**Elastic constant C11, shear modulus and elastic constant C44 of crystals that contain zinc from calculation**

Below are the calculated elastic constant C11, shear modulus and elastic constant C44 of 11 crystals that contain zinc. All values come from PET-OMAD-S calculations in UPET.

```
crystal	structure	C11 (GPa)	shear modulus (GPa)	C44 (GPa)
Zn7Pt3	Im-3m	128	10	4.3
MgZn2Te3	P3m1	71	18	15.1
MgZnCd2S4	P3m1	87	19	16.2
Zn4HgTe5	R3m	76	19	17.1
ZnCd3SeS3	R3m	92	20	17.3
Zn6TeSe5	R3	96	26	22.2
ZnPtSn2	P-3m1	98	23	29.6
LiZnH2	P4/mmm	101	24	31.2
Zn6Te3SeS2	P-4m2	105	27	34.3
ZnSe	zinc blende	85	28	38.6
NbZn3	Cu3Au type	204	71	85.7
```

- NbZn3 shows the highest elastic constant C44 in the table, 85.7 GPa, while Zn7Pt3 shows the lowest, 4.3 GPa.
- As a tendency, the elastic constant C44 is higher for the crystals with a higher shear modulus.
- Zn6TeSe5 and ZnPtSn2 run against this tendency. The shear modulus is 26 GPa for Zn6TeSe5 and 23 GPa for ZnPtSn2, but the elastic constant C44 of Zn6TeSe5, 22.2 GPa, is lower than that of ZnPtSn2, 29.6 GPa.